This page gives calculated effective electron mass and band gap for 13 crystals that contain tin. The calculations were done in VASP at the LAK level. The crystal structures had been relaxed with r2SCAN before these calculations. The mean atomic mass is not a calculated result. It follows directly from the formula.

| crystal | structure | mean atomic mass (u) | electron mass (mₑ) | band gap (eV) |
|---|---|---|---|---|
| HfSi2SnO8 | P2 | 40.1 | 0.474 | 4.54 |
| Si3SnO8 | P-4m2 | 27.6 | 0.693 | 4.19 |
| Si3Ge2SnN8 | Cc | 32.9 | 0.367 | 3.64 |
| SnSiO4 | P-6m2 | 35.1 | 0.568 | 3.63 |
| SnSiO4 | Pc | 35.1 | 0.581 | 3.47 |
| HfSn3O8 | C222 | 55.2 | 0.336 | 3.36 |
| SiGeSnS6 | Cc | 45.8 | 0.667 | 2.46 |
| Ge5SnN8 | Pm | 42.4 | 0.243 | 2.43 |
| WSiSn2O8 | R3m | 48.1 | 0.720 | 2.31 |
| KSn2BiO6 | Fm-3m | 58.1 | 0.306 | 1.76 |
| SnSbPS6 | R3 | 51.5 | 0.405 | 0.72 |
| Hf2Sn2TeS7 | Cm | 78.9 | 0.269 | 0.39 |
| SnPb4Se2S3 | I4mm | 120.2 | 0.218 | 0.37 |

In terms of band gap, SnPb4Se2S3 sits at the low end with 0.37 eV and HfSi2SnO8 at the high end with 4.54 eV. There is a rough trend that the band gap is smaller where the mean atomic mass is higher. The trend breaks for HfSi2SnO8 and Si3Ge2SnN8. HfSi2SnO8 has a mean atomic mass of 40.1 u and Si3Ge2SnN8 one of 32.9 u, yet the band gap is 4.54 eV for HfSi2SnO8 and 3.64 eV for Si3Ge2SnN8, so larger for HfSi2SnO8. If we split the table, the 4 crystals that contain sulfur average 0.98 eV in band gap, and the remaining ones 3.26 eV.